# Crystals of space group P-3m1 compared by bulk modulus and minimum optical phonon frequency

For 10 crystals of space group P-3m1, the bulk modulus and minimum optical phonon frequency were calculated with PET-MAD-S 1.6 in UPET, and the results are collected below.

```
crystal    bulk modulus (GPa)  min. optical phonon at Γ (cm⁻¹)
WMo2N3                 308.16                             72.8
TiNb2C3                240.14                            121.7
Ta2NbC3                239.59                             83.3
TaNb2C3                237.83                             87.8
V3WP4                  187.52                            110.5
NaLiV2O4               167.47                             98.6
Hf4Al2CN               140.64                             57.6
BaCaGa4P4               62.04                             56.6
MgPb2S3                 61.83                             31.4
Pb3SeS2                 53.28                             40.0
```

On the whole, the minimum optical phonon frequency is higher where the bulk modulus is higher, although the rule is not strict. Not every pair fits, however. Compared with V3WP4, WMo2N3 has the higher bulk modulus, 308.16 GPa against 187.52 GPa, and still its minimum optical phonon frequency of 72.8 cm⁻¹ is lower than the 110.5 cm⁻¹ of V3WP4.